The table below lists the density, band gap and volume per atom of 8 crystals that contain tellurium, as calculated with HSE06 in the unnamed plane-wave code. It should be noted that the mean atomic mass is taken from the formula rather than from the calculations.

| crystal | structure | density (g/cm³) | band gap (eV) | mean atomic mass (u) | volume per atom (Å³) |
|---|---|---|---|---|---|
| BeTe | zinc blende | 5.081 | 2.66 | 68.31 | 22.3 |
| Sn2TeS | P4/mmm | 5.740 | 0.37 | 99.27 | 28.7 |
| SnTe | CsCl type | 7.042 | 0.00 | 123.16 | 29.0 |
| MgTe | wurtzite | 3.729 | 3.32 | 75.95 | 33.8 |
| SrTe | P6_3/mmc | 3.856 | 2.91 | 107.61 | 46.3 |
| PbTe | zinc blende | 5.757 | 0.97 | 167.40 | 48.3 |
| SrTe | zinc blende | 3.458 | 3.56 | 107.61 | 51.7 |
| BaTe | P6_3/mmc | 4.067 | 2.68 | 132.47 | 54.1 |

- The largest volume per atom in the table is found for BaTe (54.1 Å³), the smallest for BeTe (22.3 Å³).
- For most entries, a larger volume per atom is accompanied by a higher mean atomic mass.
- An exception is found in SrTe (P6_3/mmc) and SnTe: SrTe (P6_3/mmc) has the larger volume per atom of the two (46.3 Å³ against 29.0 Å³), yet its mean atomic mass is lower than that of SnTe (107.61 u against 123.16 u).